**Computed values: electron affinity and minimum direct gap of films with (010) faces that contain oxygen**

The table below lists the electron affinity and minimum direct gap of 7 films with (010) faces that contain oxygen, all calculated with revPBE in GPAW. The structures used here were relaxed beforehand with a different method, PBEsol.

| crystal | crystal structure | film | electron affinity (eV) | minimum direct gap (eV) |
|---|---|---|---|---|
| SiO2(010) | Pna2_1 | 10.6 Å | 3.939 | 3.990 |
| ZrHfO4(010) | Pmmn | 7.1 Å | 2.076 | 3.617 |
| YNbO4(010) | P2/c | 10.8 Å | 3.662 | 3.354 |
| HfO2(010) | P2_1/c | 7.7 Å | 1.689 | 1.814 |
| MgZn2O3(010) | Imm2 | 19.4 Å | 4.347 | 1.673 |
| TiGeO4(010) | Cmmm | 12.9 Å | 6.185 | 1.433 |
| Li2PdO2(010) | Immm | 7.6 Å | 2.754 | 1.416 |

A quick scan shows that the minimum direct gap ranges from 1.416 eV for Li2PdO2(010) up to 3.990 eV for SiO2(010). A first guess might be that electron affinity and minimum direct gap go together, but in this table they show no clear relation.